# Effective hole mass and band gap of crystals of three elements

This table holds calculated effective hole mass and band gap for 9 crystals of three elements. The method is PBE+U, and the program is VASP. The crystal structures were relaxed beforehand with PBEsol, a different method from the one used here.

| crystal | hole mass (mₑ) | band gap (eV) |
|---|---|---|
| CdZnS2 (P3m1) | 0.5 | 1.489 |
| Zn3CdO4 (Amm2) | 0.6 | 0.872 |
| W3MoS12 (P4) | 3.9 | 0.899 |
| GaFe3O6 (R3) | 1.8 | 2.031 |
| W3MoSe12 (P4) | 0.8 | 0.374 |
| MgCoF4 (Cmmm) | 5.3 | 3.884 |
| CrBiO3 (R32) | 1.1 | 1.228 |
| Ca3ZnF8 (Cmmm) | 5.2 | 6.310 |
| HfZnO3 (R32) | 2.0 | 3.764 |

The effective hole mass ranges from 0.5 mₑ for CdZnS2 up to 5.3 mₑ for MgCoF4. Crystals with a larger band gap mostly have a larger effective hole mass too. W3MoS12 and CdZnS2 are one counterexample. The band gap of CdZnS2 (1.489 eV) is larger than that of W3MoS12 (0.899 eV), but the effective hole mass of CdZnS2 (0.5 mₑ) is smaller than that of W3MoS12 (3.9 mₑ). The 4 crystals that contain oxygen have a mean effective hole mass of 1.4 mₑ. The others average 3.1 mₑ.